Density and mean nearest-neighbour distance of crystals that contain copper

These 14 crystals that contain copper are listed with their density and mean nearest-neighbour distance, which we calculated with SevenNet-l3i5 in SevenNet 0.13.0. The mean atomic mass column comes from the formula alone, not from the calculations.

```
crystal                mean atomic mass (u)  density (g/cm³)  mean nearest-neighbour distance (Å)
GaTlCu2S4 (I-4)                        66.2             5.24                                2.354
RbMnCuN2 (P-4m2)                       46.4             4.70                                2.168
Cu2Pd (P-3m1)                          77.8             9.73                                2.567
CuAuSn2 (P-3m1)                       124.5             9.65                                2.727
Zn3CuO4 (Cm)                           40.5             5.46                                1.987
K2CuBiCl6 (Fm-3m)                      56.3             3.27                                2.765
Ni4CuAuSn2 (Amm2)                      91.6            10.69                                2.603
LiBeCuIr (F-43m)                       67.9            10.25                                2.427
ZnCu2GeSe2S2 (Pmn2_1)                  60.9             4.87                                2.328
Al2CoCu2 (R3m)                         48.0             6.19                                2.530
Al3Cu3Rh2 (P-6m2)                      59.7             6.69                                2.484
Co3NiCu4 (Pm)                          61.2             9.00                                2.479
BaCu3Ru4O12 (Im-3)                     46.2             7.09                                2.005
KCuMoN2 (P-4m2)                        45.3             4.54                                2.202
```

Crystals with a higher mean atomic mass tend to have a larger mean nearest-neighbour distance as well, though not in every case. LiBeCuIr breaks this: its mean atomic mass is higher than that of K2CuBiCl6, 67.9 u against 56.3 u, yet its mean nearest-neighbour distance is smaller, 2.427 Å against 2.765 Å. The largest mean nearest-neighbour distance belongs to K2CuBiCl6, at 2.765 Å, and the smallest mean nearest-neighbour distance to Zn3CuO4, at 1.987 Å.